Calculated electron affinity and band gap for sheets that contain selenium

Here we turn to 11 sheets that contain selenium. Their electron affinity and band gap, as calculated with r2SCAN+D3(BJ) in GPAW, are listed in the table that follows. Before these calculations were made, the crystal structures had been relaxed with a different method, PBE+D3(BJ).

```
crystal                             form  electron affinity (eV)  band gap (eV)
GaSe                parallel, Se over Se                     3.7          2.164
Al2SeS                          2 layers                     4.0          2.068
HgSnSe2                     single layer                     4.2          1.615
InSe       turned 180°, Se over a hollow                     4.5          1.399
Bi2Se3                      single layer                     4.9          1.251
SnSe2                           2 layers                     5.3          0.890
Sb2Se3                      single layer                     4.7          0.830
BiSbTeSe2           parallel, Se over Te                     4.6          0.793
Bi2Te2Se                        2 layers                     4.5          0.710
GeSnSe2S2                       2 layers                     5.6          0.445
GeSnSe4                         4 layers                     5.7          0.240
```

We can see a general tendency here: where the band gap is larger, the electron affinity is mostly smaller. Bi2Se3 is one case that doesn't fit. Its band gap of 1.251 eV is larger than the 0.710 eV of Bi2Te2Se. Its electron affinity of 4.9 eV is larger than the 4.5 eV of Bi2Te2Se. For the 4 crystals that contain tin, the mean electron affinity is 5.2 eV, and for all the others it is 4.4 eV.